# Table of minimum optical phonon frequency and maximum atomic spin moment for crystals that contain potassium

Calculations with r2SCAN, performed in VASP, provide the minimum optical phonon frequency and maximum atomic spin moment of the 6 crystals that contain potassium tabulated below. Mean atomic masses are also listed. They follow from the formula of each crystal rather than from the calculations.

| crystal | min. optical phonon at Γ (cm⁻¹) | max. spin moment of an atom (μB) | mean atomic mass (u) |
|---|---|---|---|
| KGdO2 (R-3m) | 99.74 | 6.8 | 57.09 |
| K2NiO2 (I4/mmm) | 87.82 | 1.3 | 33.78 |
| K2RhF6 (P-3m1) | 62.99 | 0.7 | 32.79 |
| KCrO2 (R-3m) | 139.99 | 2.9 | 30.77 |
| KVF3 (cubic perovskite) | 107.41 | 2.7 | 29.41 |
| KCrH3 (cubic perovskite) | 181.40 | 3.8 | 18.82 |

As a rule, though not without exceptions, a higher minimum optical phonon frequency is accompanied by a lower mean atomic mass. Against this tendency, KGdO2 has a higher minimum optical phonon frequency than K2RhF6 (99.74 cm⁻¹ and 62.99 cm⁻¹) but a higher mean atomic mass (57.09 u and 32.79 u). The minimum optical phonon frequency ranges from 62.99 cm⁻¹ for K2RhF6 to 181.40 cm⁻¹ for KCrH3.